We calculated the formation energy, Fermi velocity and density of 9 crystals that contain ruthenium. The method was rev-vdW-DF2, and the program was CP2K. The calculations do not give the mean atomic mass. We obtain it from the formula.

| crystal | formation energy (eV/atom) | mean atomic mass (u) | mean Fermi velocity (×10⁵ m/s) | density (g/cm³) |
|---|---|---|---|---|
| VRuSi (half-Heusler) | -0.21 | 60 | 2.31 | 6.424 |
| RuPbN2 (R3m) | 0.54 | 84 | 2.40 | 8.563 |
| Ti2CuRu (P4/mmm) | -0.40 | 65 | 2.64 | 7.502 |
| NbRuSi (half-Heusler) | -0.27 | 74 | 3.19 | 7.131 |
| Nb2CuRu (P4/mmm) | -0.02 | 88 | 3.35 | 9.370 |
| RuMoSi (half-Heusler) | -0.18 | 75 | 3.53 | 7.634 |
| AlRu (NiAs type) | -0.34 | 64 | 4.44 | 7.561 |
| Al2CuRu (P4/mmm) | -0.48 | 55 | 6.64 | 6.762 |
| Ru2SiGe (Heusler) | -0.28 | 76 | 8.42 | 9.373 |

The formation energy ranges from -0.48 eV/atom for Al2CuRu to 0.54 eV/atom for RuPbN2. As a rule, the mean atomic mass is higher where the formation energy is higher. The rule does not always hold. Among the departures from this tendency is VRuSi. Its formation energy of -0.21 eV/atom exceeds the -0.40 eV/atom of Ti2CuRu, whereas its mean atomic mass (60 u) is lower than the 65 u found for Ti2CuRu.